Results for point defects in crystals that contain carbon: maximum atomic spin moment and maximum gap near the Fermi level

The following table summarises maximum atomic spin moment and maximum gap near the Fermi level for 12 point defects in crystals that contain carbon. The values were computed in VASP 6.6.1 at the HSE06 level. Structures relaxed previously with PBEsol were used for these calculations.

| crystal | crystal structure | defect | max. spin moment of an atom (μB) | max. gap near the Fermi level (eV) |
|---|---|---|---|---|
| NiCN2 | Cmcm | Ni vacancy, cell of 31 atoms | 1.6 | 1.86 |
| CsCSN | Pnma | B-doped, cell of 32 atoms | 0.4 | 3.72 |
| Si3PbC4 | Pmm2 | Pb vacancy, cell of 31 atoms | 0.4 | 0.60 |
| MgH4C4O4 | C2 | H interstitial, cell of 27 atoms | 0.4 | 3.85 |
| AgCSN | C2/c | Bi-doped, cell of 32 atoms | 0.3 | 1.74 |
| SiCO4 | P2_1 | Al-doped, cell of 24 atoms | 0.3 | 7.15 |
| ZrSiC2 | P3m1 | B-doped, cell of 48 atoms | 0.2 | 0.62 |
| HfSiC2 | P3m1 | Ga-doped, cell of 32 atoms | 0.2 | 0.78 |
| CaMgC2O6 | R-3 | Mg vacancy, cell of 39 atoms | 0.2 | 6.48 |
| Ti2Si3C5 | R3m | 6.67% N | 0.2 | 1.11 |
| SiGeSn2C4 | P-4m2 | In-doped, cell of 32 atoms | 0.1 | 1.27 |
| MgAl2C2 | P-3m1 | 8.33% P | 0.0 | 2.16 |

Within this set, the maximum gap near the Fermi level cannot be inferred from the maximum atomic spin moment, as no clear relation between them is seen. The maximum gap near the Fermi level is largest for Al-doped SiCO4, with 7.15 eV, and smallest for the Pb vacancy in Si3PbC4, with 0.60 eV. If the table is divided, the 3 crystals that contain oxygen give a mean maximum gap near the Fermi level of 5.83 eV, and the others give 1.54 eV.